The table below lists the density of states near the Fermi level, volume per atom, density and formation energy of 10 crystals of space group R-3m that contain molybdenum, calculated with r2SCAN in the unnamed code.

| crystal | DOS within 0.2 eV of the Fermi level (states/eV per atom) | volume per atom (Å³) | density (g/cm³) | formation energy (eV/atom) |
|---|---|---|---|---|
| W3Mo4 | 0.717 | 16.178 | 13.715 | 0.431 |
| Ta2Mo3 | 0.440 | 16.478 | 13.095 | −0.185 |
| TaMoN2 | 0.645 | 10.421 | 12.146 | −0.554 |
| Pd4Mo | 1.142 | 14.974 | 11.569 | −0.029 |
| Nb2Co3Mo | 1.006 | 13.564 | 9.357 | 0.019 |
| Nb2V3Mo | 0.705 | 15.595 | 7.713 | −0.103 |
| ZrMoGe2 | 0.588 | 18.400 | 7.500 | −0.200 |
| VMoC2 | 0.557 | 9.639 | 7.361 | −0.257 |
| MoGeO2 | 0.327 | 11.765 | 7.078 | −1.279 |
| Ti3Mo2 | 1.175 | 16.195 | 6.880 | −0.112 |

W3Mo4 has the highest formation energy in the table, at 0.431 eV/atom, whereas the lowest formation energy belongs to MoGeO2, at −1.279 eV/atom. Crystals with a higher formation energy tend to have a higher density of states near the Fermi level as well, although the trend is not perfect.

W3Mo4 and Ti3Mo2 go against this tendency. The formation energy is higher for W3Mo4 (0.431 eV/atom) than for Ti3Mo2 (−0.112 eV/atom), whereas the density of states near the Fermi level of W3Mo4, 0.717 states/eV per atom, is lower than that of Ti3Mo2, 1.175 states/eV per atom. Another pair that breaks the pattern is Ta2Mo3 and TaMoN2. Although Ta2Mo3 has the higher formation energy, at −0.185 eV/atom compared with −0.554 eV/atom, its density of states near the Fermi level of 0.440 states/eV per atom is lower than that of TaMoN2, which is 0.645 states/eV per atom.